# Table of work function and density of states near the Fermi level for films with (100) faces

For 8 films with (100) faces I calculated the work function and density of states near the Fermi level with PBEsol, running the calculations in VASP 6.6.1. The table lists the results.

| crystal | crystal structure | film | work function (eV) | DOS within 0.2 eV of the Fermi level (states/eV per atom) |
|---|---|---|---|---|
| AlGa2Sb2As(100) | I-4m2 | 5.3 Å | 4.4 | 0.333 |
| YVAl6(100) | I4mm | 8.0 Å | 4.2 | 0.587 |
| RhGe(100) | Pnma | 8.5 Å | 4.7 | 0.662 |
| TiSi2(100) | Fddd | 6.0 Å | 4.0 | 0.718 |
| Nb2C(100) | – | 11 Å, Nb at the surface | 3.4 | 0.725 |
| RbMnSb(100) | P4/nmm | 9.2 Å | 2.6 | 0.795 |
| Ti2SeS(100) | Imm2 | 8.2 Å | 3.8 | 0.848 |
| Ta3NbW(100) | – | 7 Å, Nb at the surface | 4.0 | 1.030 |

On the whole, a larger work function goes with a lower density of states near the Fermi level in this table. Ta3NbW(100) has a larger work function than Nb2C(100) (4.0 eV against 3.4 eV), yet its density of states near the Fermi level is higher (1.030 states/eV per atom against 0.725 states/eV per atom). The density of states near the Fermi level ranges from 0.333 states/eV per atom for AlGa2Sb2As(100) up to 1.030 states/eV per atom for Ta3NbW(100).